# Tantalum vacancies: calculated maximum shift of a host atom and outward shift of the neighbours

Listed here are 17 tantalum vacancies together with their maximum shift of a host atom and outward shift of the neighbours, as calculated in UPET at the PET-OMat-S level.

```
crystal     crystal structure                                       defect  max. shift of a host atom (Å)  mean outward shift of neighbours (Å)
TaCu3S4                 P-43m                 Ta vacancy, cell of 31 atoms                          0.172                                 −0.17
Ta                        bcc                 Ta vacancy, cell of 31 atoms                          0.117                                 −0.12
Ta5Si3               P6_3/mcm   Ta vacancy (8-fold site), cell of 31 atoms                          0.128                                 −0.12
Ta3NbO10                 Amm2   Ta vacancy (site 2 of 3), cell of 27 atoms                          0.495                                 −0.11
Ta3Nb                   Fm-3m  Ta vacancy (next to 8 Ta), cell of 31 atoms                          0.098                                 −0.10
Ta2NbAl12W               Pmmm                 Ta vacancy, cell of 31 atoms                          0.148                                 −0.03
TiTaAl2                P4/mmm                 Ta vacancy, cell of 31 atoms                          0.036                                 −0.03
HfTa4C5                  Immm   Ta vacancy (site 1 of 2), cell of 29 atoms                          0.065                                  0.03
HfTa2C3                 P-3m1   Ta vacancy (site 2 of 3), cell of 47 atoms                          0.068                                  0.04
TiTaNb2C4                P2/m                 Ta vacancy, cell of 31 atoms                          0.075                                  0.04
TaNbC2                   P2/m   Ta vacancy (site 1 of 2), cell of 23 atoms                          0.081                                  0.04
Ti2Ta3C5                 C2/m   Ta vacancy (site 1 of 2), cell of 29 atoms                          0.068                                  0.05
TaWN2                    Pmm2                 Ta vacancy, cell of 31 atoms                          0.113                                  0.06
TaWMo2C4                 P3m1                 Ta vacancy, cell of 31 atoms                          0.084                                  0.07
ZrTaC2                 P4/mmm                 Ta vacancy, cell of 31 atoms                          0.146                                  0.11
TaN                   WC type                 Ta vacancy, cell of 35 atoms                          0.125                                  0.11
TaNbO5                     Pm                 Ta vacancy, cell of 27 atoms                          0.626                                  0.15
```

No clear trend links the maximum shift of a host atom to the outward shift of the neighbours among these crystals.